### Crystals that contain niobium: density of states near the Fermi level and formation energy

This table gives calculated values of the density of states near the Fermi level and formation energy for 8 crystals that contain niobium, obtained with r2SCAN in GPAW. No calculation is involved in the mean atomic mass, which follows from the composition given by the formula.

```
crystal     structure  mean atomic mass (u)  DOS within 0.2 eV of the Fermi level (states/eV per atom)  formation energy (eV/atom)
NbW4Mo2            Cm                145.74                                                      0.388                       -0.04
ZrNbW            Imma                122.66                                                      1.049                       -0.04
TaNbN            P31m                 95.95                                                      0.341                       -1.05
Hf4NbC3N2        Imm2                 87.09                                                      0.247                       -1.39
SrNbTlWO6       F-43m                 66.47                                                      0.247                       -2.46
BaSrTiNbO6       Pmmm                 46.17                                                      0.224                       -3.27
NbSiC          P4/nmm                 44.33                                                      0.442                       -0.11
NbVN2           P-6m2                 42.97                                                      0.125                       -1.26
```

Of the crystals listed, ZrNbW has the highest density of states near the Fermi level, 1.049 states/eV per atom, and NbVN2 has the lowest, 0.125 states/eV per atom. There is a general tendency for the formation energy to be higher where the density of states near the Fermi level is higher. SrNbTlWO6 and NbVN2 run against this tendency. Although the density of states near the Fermi level of SrNbTlWO6 is higher, 0.247 states/eV per atom as against 0.125 states/eV per atom, its formation energy (-2.46 eV/atom) is lower than that of NbVN2 (-1.26 eV/atom).